Calculated surface energy and density of states near the Fermi level of films with (10-10) faces

The surface energy and density of states near the Fermi level shown here for 9 films with (10-10) faces were not measured but calculated, with PBEsol as implemented in VASP.

| crystal | crystal structure | film | surface energy (J/m²) | DOS within 0.2 eV of the Fermi level (states/eV per atom) |
|---|---|---|---|---|
| Sc2Al(10-10) | P6_3/mmc | 8.4 Å | 1.574 | 1.01 |
| Hf(10-10) | hcp | 21.9 Å | 2.029 | 1.01 |
| NiSe(10-10) | NiAs type | 12.6 Å | 0.648 | 0.67 |
| Ti2CO(10-10) | R-3m | 5.2 Å | 3.142 | 0.61 |
| La2CdPd4Pb(10-10) | P-3m1 | 12.1 Å | 1.317 | 0.60 |
| MnBi(10-10) | NiAs type | 3.7 Å | 0.757 | 0.50 |
| In3Ni2(10-10) | P-3m1 | 7.5 Å | 1.427 | 0.49 |
| NiPdSi(10-10) | P-62m | 5.3 Å | 2.056 | 0.42 |
| MgZn2(10-10) | P6_3/mmc | 4.5 Å | 0.969 | 0.34 |

Ordering the crystals by surface energy did not bring their density of states near the Fermi level into any evident pattern. The crystals Hf(10-10) and NiPdSi(10-10) had nearly the same surface energy (2.029 J/m² and 2.056 J/m²) but clearly different values of density of states near the Fermi level (1.01 states/eV per atom and 0.42 states/eV per atom).